Properties of crystals of space group P3m1: Debye temperature, lattice parameter a and elastic constant C13

Using SevenNet, the Debye temperature, lattice parameter a and elastic constant C13 of 10 crystals of space group P3m1 were calculated with SevenNet-l3i5+D3(BJ). The results are tabulated below.

| crystal | elastic Debye temperature (K) | a (Å) | C13 (GPa) |
|---|---|---|---|
| GaAlN2 | 699 | 3.1492 | 98 |
| AlCuNCl | 464 | 3.2013 | 69 |
| GaAlP2 | 431 | 3.8432 | 49 |
| GaInP2 | 315 | 3.9991 | 38 |
| GaAlAs2 | 292 | 4.0096 | 40 |
| Al4BiAs3 | 257 | 4.0768 | 40 |
| CdHgS2 | 163 | 4.1785 | 44 |
| Cd3Hg3Se5S | 143 | 4.3207 | 38 |
| MgCd3Te2Se2 | 156 | 4.4545 | 31 |
| Cd3HgTe2Se2 | 135 | 4.4766 | 30 |

The elastic constant C13 is highest for GaAlN2 and lowest for Cd3HgTe2Se2, with values of 98 GPa and 30 GPa respectively. Crystals with a higher elastic constant C13 mostly have a smaller lattice parameter a.

One exception is given by CdHgS2 and GaInP2, with values of elastic constant C13 of 44 GPa and 38 GPa and values of lattice parameter a of 4.1785 Å and 3.9991 Å. Here the crystal with the higher elastic constant C13, CdHgS2, has the larger lattice parameter a. The mean elastic constant C13 is 59 GPa for the 5 crystals that contain aluminium and 36 GPa for all others. The elastic constant C13 decreases steadily down the group in the series GaAlN2 98 GPa, GaAlP2 49 GPa, GaAlAs2 40 GPa, in which only one element is varied.